## Calculated density of states near the Fermi level, maximum atomic spin moment and formation energy of crystals of space group P4/mmm that contain ruthenium

This table brings together the density of states near the Fermi level, maximum atomic spin moment and formation energy of 17 crystals of space group P4/mmm that contain ruthenium. The numbers come from calculations with PBEsol in Quantum ESPRESSO. One column, the mean atomic mass, is simply worked out from the formula rather than calculated.

```
crystal     mean atomic mass (u)  DOS within 0.2 eV of the Fermi level (states/eV per atom)  max. spin moment of an atom (μB)  formation energy (eV/atom)
Ca2TiRuO6                  32.51                                                      0.340                              0.08                     -2.5244
NaLaRu2O6                  46.00                                                      0.676                              0.17                     -1.7585
KLaRu2O6                   47.61                                                      0.683                              0.17                     -1.8028
La2AlRuO6                  50.19                                                      0.339                              0.21                     -2.7308
Al4Co4NiRu                 50.34                                                      0.760                              1.02                     -0.4133
BaSrRu2O6                  52.31                                                      0.507                              0.90                     -1.8596
Sr2TaRuO6                  55.33                                                      0.273                              0.59                     -2.5421
Ba2NbRuO6                  56.46                                                      0.315                              0.59                     -2.4924
HfRuSn2O6                  61.30                                                      0.375                              0.59                     -1.6751
V2FeRu                     64.70                                                      1.241                              1.34                     -0.2010
ScRuBi2O6                  66.00                                                      0.358                              0.66                     -1.5038
TiRuBi2O6                  66.29                                                      0.460                              0.31                     -1.4701
Co4NiRuGe4                 68.60                                                      0.916                              0.64                     -0.0864
Fe2PdRu                    79.80                                                      1.518                              2.92                      0.1704
Co2RhRu                    80.46                                                      1.346                              1.08                      0.1525
BaRu2Sb2S                 102.51                                                      0.860                              0.51                     -0.3674
Ta4Co4NiRu                111.93                                                      1.099                              1.21                     -0.1285
```

The maximum atomic spin moment and the formation energy follow each other fairly well. A larger maximum atomic spin moment usually means a higher formation energy. An exception to this trend shows up with BaSrRu2O6 and BaRu2Sb2S. Although BaSrRu2O6 has the larger maximum atomic spin moment of the two (0.90 μB against 0.51 μB), its formation energy is lower, at -1.8596 eV/atom against -0.3674 eV/atom. The maximum atomic spin moment spans from 0.08 μB for Ca2TiRuO6 up to 2.92 μB for Fe2PdRu.